Using PBEsol as implemented in ABINIT, the mean nearest-neighbour distance, density of states near the Fermi level and density were computed for 9 crystals that contain carbon. The table summarizes these values. The mean atomic mass is not a result of the calculations. It follows directly from the chemical formula.

```
crystal,structure,mean atomic mass (u),mean nearest-neighbour distance (Å),DOS within 0.2 eV of the Fermi level (states/eV per atom),density (g/cm³)
ZrAlWC,P-6m2,78.51,2.3466,0.551,8.84
TiNbAlC,P-3m1,44.94,2.3146,0.303,5.33
Mo2SiC,P-6m2,58.00,2.2807,0.388,7.83
In2CO,P-6m2,64.41,2.2353,0.128,6.96
Nb5C2N3,P-6m2,53.06,2.2204,0.438,8.08
TiTa3C4,I4/mmm,79.85,2.1944,0.302,12.39
Ti2VC2N,P-3m1,30.78,2.0936,0.301,5.50
SiC,NiAs type,20.05,2.0271,0.115,4.00
Ta2CN,P3m1,96.98,2.0267,0.581,12.15
```

For the crystals listed, the mean nearest-neighbour distance and the density of states near the Fermi level appear to vary independently of each other. Of all the entries, Ta2CN shows the smallest mean nearest-neighbour distance and ZrAlWC the largest, with values of 2.0267 Å and 2.3466 Å respectively. Little separates SiC and Ta2CN in mean nearest-neighbour distance (2.0271 Å and 2.0267 Å), but their density of states near the Fermi level clearly differs, at 0.115 states/eV per atom and 0.581 states/eV per atom respectively.